## Computed lattice parameter a, density and density of states near the Fermi level of crystals with the zinc-blende structure that contain antimony

We calculated lattice parameter a, density and density of states near the Fermi level for 6 crystals with the zinc-blende structure that contain antimony. The method was r2SCAN. The program was VASP. The results are listed below. Unlike the other columns, the mean atomic mass needs no calculation. It is fixed by the formula.

| crystal | a (Å) | density (g/cm³) | mean atomic mass (u) | DOS within 0.2 eV of the Fermi level (states/eV per atom) |
|---|---|---|---|---|
| CsSb | 8.755 | 2.5 | 127.3 | 5.35 |
| TiSb | 6.242 | 4.6 | 84.8 | 1.24 |
| SnSb | 6.834 | 5.0 | 120.2 | 0.99 |
| NiSb | 5.652 | 6.6 | 90.2 | 0.79 |
| PdSb | 5.957 | 7.2 | 114.1 | 0.70 |
| PtSb | 5.951 | 10.0 | 158.4 | 0.66 |

Crystals with a higher density mostly have a smaller lattice parameter a. SnSb and TiSb run against this tendency. The density of SnSb is higher, at 5.0 g/cm³ against 4.6 g/cm³. Yet its lattice parameter a is larger, at 6.834 Å against 6.242 Å. The lattice parameter a ranges from 5.652 Å for NiSb to 8.755 Å for CsSb. The series NiSb 5.652 Å, PdSb 5.957 Å, PtSb 5.951 Å replaces one element by the next one down its group. The lattice parameter a does not follow a single direction.